Computed effective electron mass and minimum direct gap of crystals of four elements

This table covers 8 crystals of four elements. Their effective electron mass and minimum direct gap were obtained from calculations with PBEsol+U in SIESTA. The geometries used here come from an earlier relaxation with PBE. Mean atomic masses in the table follow from the formulas and are not outputs of the calculations.

```
crystal    structure  electron mass (mₑ)  minimum direct gap (eV)  mean atomic mass (u)
Mg2HfSiO6         R3                0.52                    4.801                 35.12
Li2H2SO           Pm                0.51                    3.383                 10.66
ZrHfGe2O8         P2                0.61                    3.190                 45.25
ZrHfTi2O8         P2                0.74                    3.097                 41.12
ZrTiGe2O6       I4mm                0.44                    2.733                 38.03
ZrHfSiO6        P3m1                1.47                    2.341                 43.75
ZrTi5N4O6         Cm                1.61                    2.224                 30.16
TiTaAlO6      P4_2nm                1.20                    2.187                 39.09
```

The minimum direct gap ranges from 2.187 eV for TiTaAlO6 to 4.801 eV for Mg2HfSiO6. Crystals with a larger minimum direct gap generally have a smaller effective electron mass. Take Mg2HfSiO6 and ZrTiGe2O6. The minimum direct gap of Mg2HfSiO6 is larger, 4.801 eV against 2.733 eV, but its effective electron mass, 0.52 mₑ, is larger than that of ZrTiGe2O6, 0.44 mₑ.